For 8 films that contain antimony, band gap and electron affinity were calculated with PBEsol, using GPAW. The results are collected below. Structure relaxation had been done beforehand with PBE.

```
crystal            crystal structure                    film  band gap (eV)  electron affinity (eV)
Al2SbAs(11-20)                  P3m1                   8.4 Å          1.322                     3.9
SrCaCu2Sb2(11-20)              P-3m1                   4.5 Å          1.075                     2.9
AlSb(110)                zinc blende                   8.8 Å          0.753                     4.2
AlGaBiSb(11-20)                  R3m                   9.0 Å          0.575                     3.9
SrIn2SbP(11-20)               P6_3mc                   4.4 Å          0.515                     3.3
GaIn2SbP2(11-20)                P3m1                   6.4 Å          0.486                     4.5
In5Sb3P2(110)                      –  12 Å, P at the surface          0.313                     4.4
Ga3Sb2P(010)                    Imm2                  19.0 Å          0.211                     4.4
```

The band gap ranges from 0.211 eV for Ga3Sb2P(010) to 1.322 eV for Al2SbAs(11-20). Most crystals with a larger band gap have a smaller electron affinity, with some exceptions. Compare AlSb(110) and SrIn2SbP(11-20). With 0.753 eV, the band gap of AlSb(110) is larger than the 0.515 eV of SrIn2SbP(11-20), yet its electron affinity, 4.2 eV, is larger than 3.3 eV.